**Calculated maximum shift of a host atom and defect formation energy of carbon interstitials**

All of the numbers in the following table come from calculations with PBEsol, run in Quantum ESPRESSO. They give the maximum shift of a host atom and defect formation energy of 6 carbon interstitials.

| crystal | crystal structure | defect | max. shift of a host atom (Å) | defect formation energy (eV) |
|---|---|---|---|---|
| Ti3CN2 | P-3m1 | C interstitial, cell of 25 atoms | 0.6 | 5.825 |
| Au | fcc | C interstitial, cell of 28 atoms | 0.1 | 4.438 |
| ZrHfCN | R3m | C interstitial, cell of 29 atoms | 0.3 | 4.431 |
| Cu | fcc | C interstitial, cell of 28 atoms | 0.1 | 2.821 |
| Sn | I4/mmm | C interstitial, cell of 33 atoms | 0.3 | 2.520 |
| VSiC2 | P3m1 | C interstitial, cell of 33 atoms | 0.4 | 1.468 |

Sorting the table by maximum shift of a host atom leaves the values of defect formation energy in no recognisable order, so the two appear unrelated in this set. Reading down the column, we find that the defect formation energy is highest for the C interstitial in Ti3CN2, at 5.825 eV, and lowest for the C interstitial in VSiC2, at 1.468 eV.